The table below holds calculated values of Fermi velocity and density of states near the Fermi level for 6 crystals of two elements. All of them come from PBE runs in ABINIT. A relaxation with PBE+D3(BJ) provides the crystal structures used here.

| crystal | mean Fermi velocity (×10⁵ m/s) | DOS within 0.2 eV of the Fermi level (states/eV per atom) |
|---|---|---|
| NbS2 (R3m) | 2.494 | 0.860 |
| HfTe2 (CdI2 type) | 5.094 | 0.290 |
| IrTe2 (CdI2 type) | 5.926 | 0.585 |
| BiTe (zinc blende) | 6.074 | 0.840 |
| TiS2 (CdI2 type) | 3.311 | 0.179 |
| VTe2 (CdI2 type) | 3.242 | 0.666 |

The density of states near the Fermi level ranges from 0.179 states/eV per atom for TiS2 to 0.860 states/eV per atom for NbS2. Knowing the density of states near the Fermi level tells us little about the Fermi velocity here.